The following table contains calculated values of the maximum atomic spin moment and gap between filled and empty levels for 7 nitrogen vacancies. The calculations were performed in VASP 6.6.1 with LAK. Prior to these calculations, all structures were relaxed with r2SCAN.

```
crystal	crystal structure	defect	max. spin moment of an atom (μB)	gap between filled and empty levels (eV)
Si3Ge3N8	C2	N vacancy (site 4 of 4), cell of 27 atoms	0.25	0.7
AlBN2	P3m1	N vacancy (next to 1 B), cell of 35 atoms	0.31	1.5
Si2Ge3SnN8	Pm	N vacancy (site 1 of 8), cell of 27 atoms	0.20	0.2
Si2GeN4	P1	N vacancy (site 8 of 16), cell of 27 atoms	0.18	1.3
GaAlN2	R3m	N vacancy (next to 3 Al and 1 Ga), cell of 27 atoms	0.22	0.6
Si2N2O	Cmc2_1	N vacancy, cell of 29 atoms	0.20	1.6
Hf3Si3N8	C2	N vacancy (site 4 of 4), cell of 27 atoms	0.36	0.7
```

Of the crystals in the table, the N vacancy in Si2N2O has the largest gap between filled and empty levels, at 1.6 eV, and the N vacancy in Si2Ge3SnN8 has the smallest, at 0.2 eV. From these data, no systematic connection between gap between filled and empty levels and maximum atomic spin moment can be identified.